### Defect formation energy and gap between filled and empty levels of point defects in crystals that contain tellurium

Below are defect formation energy and gap between filled and empty levels of 10 point defects in crystals that contain tellurium. The values come from PBE calculations run in GPAW 26.7.0.

\begin{tabular}{lrrrr}
\hline
crystal & crystal structure & defect & defect formation energy (eV) & gap between filled and empty levels (eV) \\
\hline
Ga2TeSe & – & Se-on-Ga antisite (next to 1 Ga and 3 Te), sheet, cell of 64 atoms & 2.23 & 0.0 \\
Te & P3\_121 & F interstitial, cell of 28 atoms & -1.47 & 0.0 \\
In8TeSeS6 & Cm & In vacancy (site 3 of 6), cell of 31 atoms & 3.14 & 0.0 \\
Cd6TeSe2S3 & P3m1 & Se-on-S antisite (site 2 of 3), cell of 36 atoms & -0.01 & 0.0 \\
Ga2CdTe4 & I-4 & Te-on-Ga antisite (site 2 of 2), cell of 35 atoms & 2.34 & 0.1 \\
Ge2TeS & Cm & Te vacancy, cell of 35 atoms & 2.13 & 0.1 \\
Zn3TeSeS & P3m1 & Te interstitial, cell of 37 atoms & 2.38 & 0.5 \\
BiSbTe2Se & – & Bi-on-Sb antisite, sheet, cell of 20 atoms & -0.28 & 0.8 \\
GaInTeSe & – & Te-on-Se antisite, sheet, cell of 36 atoms & 0.41 & 1.6 \\
SrCaTeS & R3m & S-on-Te antisite, cell of 28 atoms & -0.81 & 1.7 \\
\hline
\end{tabular}

In this set, gap between filled and empty levels does not follow defect formation energy in any clear way. At the top of the defect formation energy range is the In vacancy in In8TeSeS6 with 3.14 eV. At the bottom is the F interstitial in Te with −1.47 eV.

Defects are neutral, and the pure elements serve as the source and sink for exchanged atoms.